A survey of crystals of space group P-43m: computed elastic constant C12, volume per atom, density and shear modulus

For 13 crystals of space group P-43m, the elastic constant C12, volume per atom, density and shear modulus listed in the table are results of calculations carried out with the unnamed plane-wave code at the r2SCAN level.

```
crystal	C12 (GPa)	volume per atom (Å³)	density (g/cm³)	shear modulus (GPa)
Ta4GeC3	141	16.1	10.7	26.22
Si3SnC4	126	11.6	4.5	159.71
In4PN3	95	17.8	6.2	44.76
CrReO4	80	14.0	6.0	15.04
Si7Ge	59	20.4	2.7	67.33
Si5Ge3	55	21.0	3.5	65.01
Al4SbAs3	51	24.4	3.9	41.06
Si3As4	43	21.6	4.2	46.67
Al4Sb3As	43	27.7	4.1	35.01
Ga4Sb3P	41	26.5	5.3	38.45
Ga4Sb3As	39	27.3	5.5	36.77
Si3Sn5	39	29.1	4.8	36.19
Ge3As4	37	23.3	5.3	35.62
```

The data suggest that the volume per atom is generally smaller in crystals whose elastic constant C12 is higher. One departure from the trend concerns Al4Sb3As and Ge3As4. Although the elastic constant C12 of Al4Sb3As is higher, at 43 GPa compared with 37 GPa, its volume per atom is larger, 27.7 Å³ against 23.3 Å³. Of the crystals in the table, Ta4GeC3 has the highest elastic constant C12, at 141 GPa, while Ge3As4 has the lowest, at 37 GPa. For the 5 crystals that contain arsenic, the mean elastic constant C12 comes to 43 GPa, and for the remaining crystals to 80 GPa.